### How crystals of space group Pm-3m that contain tellurium compare in lattice parameter a, longitudinal speed of sound and electronic permittivity

Here we compare 9 crystals of space group Pm-3m that contain tellurium by their lattice parameter a, longitudinal speed of sound and electronic permittivity. Every value comes from a PBEsol calculation in Quantum ESPRESSO 7.5.

```
crystal	a (Å)	longitudinal speed of sound (km/s)	electronic relative permittivity
Ba3PbTe4	6.84	3.131	9.214
Sr3PbTe4	6.57	3.380	9.275
Sr4Te3S	6.47	3.878	5.957
SrCa3Te4	6.38	3.953	6.776
Ca4Te3Se	6.20	4.271	6.706
Li8Te3S	6.25	4.290	4.901
Sr4TeS3	6.16	4.610	5.246
Ca4TeS3	5.83	5.612	5.689
Li8TeS3	5.86	5.694	4.299
```

Where the longitudinal speed of sound is higher, the lattice parameter a tends to be smaller. With a longitudinal speed of sound of 4.290 km/s, Li8Te3S outranks Ca4Te3Se at 4.271 km/s. Its lattice parameter a, however, comes out larger: 6.25 Å for Li8Te3S against 6.20 Å for Ca4Te3Se.